Below, 9 crystals of space group R3 that contain oxygen are listed together with their maximum atomic spin moments, which were obtained from PBE+U calculations in VASP. Relaxation of the crystal structures was carried out earlier with PBE. The mean atomic mass is included for reference and follows from the formula rather than from the calculations.

| crystal | mean atomic mass (u) | max. spin moment of an atom (μB) |
|---|---|---|
| Hf2FeAgO6 | 61.67 | 4.295 |
| ScFeBi2O6 | 61.48 | 4.241 |
| Hf2FeCuO6 | 57.24 | 4.270 |
| LiHf2FeO6 | 51.58 | 4.296 |
| HfTiMn2O6 | 43.22 | 4.620 |
| SrMnFeSbO6 | 41.62 | 4.282 |
| SrMnFeAsO6 | 36.93 | 4.269 |
| VMnCrAlO6 | 28.09 | 4.450 |
| VCr2AlO6 | 27.79 | 3.039 |

For HfTiMn2O6 a maximum atomic spin moment of 4.620 μB was obtained, the largest in the set, and for VCr2AlO6 one of 3.039 μB, the smallest. The mean atomic mass does not follow the maximum atomic spin moment in any clear way here. Although Hf2FeAgO6 and SrMnFeAsO6 have almost equal maximum atomic spin moments (4.295 μB and 4.269 μB), their mean atomic masses are clearly different, at 61.67 u and 36.93 u.